For 12 crystals of two elements, the maximum atomic spin moment and Fermi velocity were calculated with LDA in Quantum ESPRESSO 7.5. The results are listed in the table below. The structures were not relaxed with the method used here but were obtained earlier with PBEsol.

```
crystal            max. spin moment of an atom (μB)  mean Fermi velocity (×10⁵ m/s)
MnNi (CsCl type)                              3.262                             3.4
FePd (P4/mmm)                                 2.874                             4.8
MnRu (CsCl type)                              2.767                             4.6
FeCo (R-3m)                                   2.079                             2.7
CoNi2 (CdI2 type)                             1.716                             3.1
CoNi (R-3m)                                   1.669                             3.5
Co3Cu (P4/mmm)                                1.607                             2.8
CoCu (WC type)                                1.554                             2.9
CoCu3 (R-3m)                                  1.523                             4.2
CoCu3 (C2/m)                                  1.403                             3.0
CoIr (R-3m)                                   1.348                             4.1
NiCu3 (R-3m)                                  0.000                             5.5
```

In this set of crystals, maximum atomic spin moment and Fermi velocity appear to be unrelated. No crystal in the table exceeds the maximum atomic spin moment of MnNi, which is 3.262 μB, and none falls below that of NiCu3, which is 0.000 μB.